### Crystals that contain germanium compared by mean nearest-neighbour distance and density

I calculated the mean nearest-neighbour distance and density for 14 crystals that contain germanium with SevenNet-0, using SevenNet, and put the results in the table below. The values for mean atomic mass follow from the formula alone and weren't calculated.

| crystal | structure | mean nearest-neighbour distance (Å) | mean atomic mass (u) | density (g/cm³) |
|---|---|---|---|---|
| TiGeO4 | P312 | 1.7637 | 30.75 | 2.308 |
| Si7Ge | I-42m | 2.3718 | 33.65 | 2.692 |
| TiGeO3 | R-3 | 1.9762 | 33.70 | 3.736 |
| Hf2GeO6 | C222 | 1.8386 | 58.40 | 4.357 |
| GeC5 | P3m1 | 1.6117 | 22.11 | 5.019 |
| Cd2Ge2I3N3 | R3 | 2.3475 | 79.28 | 5.037 |
| Ge5Sn | C2/m | 2.5284 | 80.31 | 5.165 |
| Cu2GeO4 | I4_1/amd | 1.8385 | 37.67 | 5.407 |
| GeSn | Fmmm | 2.7227 | 95.67 | 6.586 |
| Co2SiGe | P2_1/m | 2.3344 | 54.65 | 7.334 |
| Ti4Ni3PtGe4 | P-43m | 2.4760 | 71.10 | 7.410 |
| TiTaSi2Ge2 | C2 | 2.6131 | 71.71 | 7.716 |
| CdRh2Ge3 | Fmm2 | 2.6214 | 89.35 | 8.730 |
| Ir3Ge | I4/mcm | 2.5451 | 162.32 | 18.587 |

- The highest density here belongs to Ir3Ge, at 18.587 g/cm³. The lowest density belongs to TiGeO4, at 2.308 g/cm³.
- There is a general tendency for the mean atomic mass to be higher where the density is higher, with some exceptions.
- Co2SiGe and Cd2Ge2I3N3 go against it. The density of Co2SiGe is higher than that of Cd2Ge2I3N3 (7.334 g/cm³ and 5.037 g/cm³), but the mean atomic mass of Co2SiGe is lower: 54.65 u compared with 79.28 u.
- Even though its atoms are heavier, Cd2Ge2I3N3 comes out less dense than Co2SiGe. The reason is the volume per atom, 26.1 Å³ for Cd2Ge2I3N3 versus 12.4 Å³ for Co2SiGe. Since density is mean atomic mass divided by that volume, the extra room more than cancels the extra mass.
- Likewise for Ti4Ni3PtGe4 and Ge5Sn, the density is higher for Ti4Ni3PtGe4 (7.410 g/cm³, compared with 5.165 g/cm³ for Ge5Sn), and still the mean atomic mass of Ti4Ni3PtGe4 is lower (71.10 u, compared with 80.31 u).
- The explanation for Ge5Sn being less dense than Ti4Ni3PtGe4, despite its heavier atoms, is space. Each atom in Ge5Sn takes up 25.8 Å³, compared with 15.9 Å³ in Ti4Ni3PtGe4, and density is mean atomic mass over volume per atom.
- The 4 crystals that contain oxygen have a mean density of 3.952 g/cm³. The rest come to 7.428 g/cm³.
- GeC5 and Cd2Ge2I3N3 are practically tied on density (5.019 g/cm³ vs. 5.037 g/cm³), while the mean atomic mass differs clearly (22.11 u vs. 79.28 u).